### Results for oxygen vacancies: outward shift of the neighbours, maximum atomic spin moment and gap between filled and empty levels

The outward shift of the neighbours, maximum atomic spin moment and gap between filled and empty levels of 6 oxygen vacancies were computed at the PBE level with the unnamed plane-wave code. The table below collects the results.

```
crystal  crystal structure                                      defect  mean outward shift of neighbours (Å)  max. spin moment of an atom (μB)  gap between filled and empty levels (eV)
BiVO4                 Pbcn   O vacancy (2-fold site), cell of 47 atoms                                 0.145                             0.638                                       0.0
KNbO3                 P4mm   O vacancy (6-fold site), cell of 29 atoms                                 0.516                             0.016                                       0.0
YNiO3                 Pnma   O vacancy (4-fold site), cell of 39 atoms                                -0.005                             1.002                                       0.0
LaGd3O6                 Pm   O vacancy (site 3 of 6), cell of 29 atoms                                 0.048                             6.769                                       0.2
HfTiO4                  Cm  O vacancy (next to 3 Ti), cell of 35 atoms                                 0.193                             0.179                                       0.2
MnAl2O4             spinel                 O vacancy, cell of 55 atoms                                -0.074                             3.901                                       1.8
```

Outward shift of the neighbours and maximum atomic spin moment tended to move in opposite directions: where the outward shift of the neighbours was larger, the maximum atomic spin moment was mostly smaller. The O vacancy in LaGd3O6 was an exception when compared with the O vacancy in YNiO3. Its outward shift of the neighbours was larger, 0.048 Å against -0.005 Å, and yet its maximum atomic spin moment was larger, 6.769 μB against 1.002 μB. The O vacancy in KNbO3 had the largest outward shift of the neighbours in the table (0.516 Å), and the O vacancy in MnAl2O4 had the smallest outward shift of the neighbours (-0.074 Å).